### Formation energy, maximum atomic spin moment and lattice parameter c of crystals of space group I4/mcm that contain germanium

The following table contains calculated formation energy, maximum atomic spin moment and lattice parameter c for 9 crystals of space group I4/mcm that contain germanium. The calculations used PBE+U as implemented in VASP. The column of mean atomic mass depends only on the formula of each crystal, not on the calculations.

```
crystal,mean atomic mass (u),formation energy (eV/atom),max. spin moment of an atom (μB),c (Å)
EuGd4Si2Ge,113.7,-0.597,7.07,13.97
Ca4GdSiGe2,61.4,-0.554,7.00,14.66
Gd3Hg4Ge,168.3,-0.481,7.00,12.18
EuRh9Ge4,97.8,-0.409,6.71,12.50
Eu3In4Ge,123.5,-0.374,6.74,12.51
EuNi9Ge4,69.3,-0.352,6.69,11.81
GdCo9Ge4,69.9,-0.253,6.94,11.80
EuCo9Ge4,69.5,-0.202,6.71,11.88
EuFe4Co5Ge4,68.6,-0.150,6.72,11.78
```

In general, the formation energy is lower where the maximum atomic spin moment is larger. GdCo9Ge4 and EuRh9Ge4 are one exception. GdCo9Ge4 has the larger maximum atomic spin moment of the two, 6.94 μB compared with 6.71 μB, while its formation energy, −0.253 eV/atom, is higher than that of EuRh9Ge4, −0.409 eV/atom. Among the crystals, the 4 that contain gadolinium average 7.00 μB in maximum atomic spin moment, against 6.71 μB for the remainder. EuGd4Si2Ge has the largest maximum atomic spin moment in the table, 7.07 μB. The smallest value, 6.69 μB, belongs to EuNi9Ge4. Although their maximum atomic spin moment is almost equal, 6.71 μB for EuRh9Ge4 and 6.72 μB for EuFe4Co5Ge4, the two differ clearly in formation energy: −0.409 eV/atom against −0.150 eV/atom.